**Calculated transverse speed of sound and elastic constant C12 of crystals of space group I-4m2**

For 9 crystals of space group I-4m2, the table gives transverse speed of sound and elastic constant C12 as calculated with PBEsol in the unnamed plane-wave code. The mean atomic mass is not a calculated result but follows from the formula.

```
crystal     mean atomic mass (u)  transverse speed of sound (km/s)  C12 (GPa)
In5Sb2P3                    91.1                             2.208         27
In2CuAsTe2                 103.9                             1.940         28
In3SbP2                     88.0                             2.245         29
In2CuAsSe2                  87.7                             2.020         32
In2CuAsS2                   72.0                             2.200         35
YTaSi2O8                    37.8                             4.149         60
Zr2HfTiN4                   58.1                             4.401        115
Hf2TiNbN4                   69.2                             3.962        118
Zr2Mo2CN                    66.7                             3.200        121
```

A higher elastic constant C12 tends to go with a lower mean atomic mass. Exceptions exist. For Hf2TiNbN4, the elastic constant C12 is 118 GPa and the mean atomic mass 69.2 u, for YTaSi2O8 they are 60 GPa and 37.8 u, so the elastic constant C12 of Hf2TiNbN4 is higher while its mean atomic mass is higher. The 3 crystals that contain nitrogen have a mean elastic constant C12 of 118 GPa, the others one of 35 GPa. These results say nothing about whether every crystal listed can be made. Some of them exist only on paper.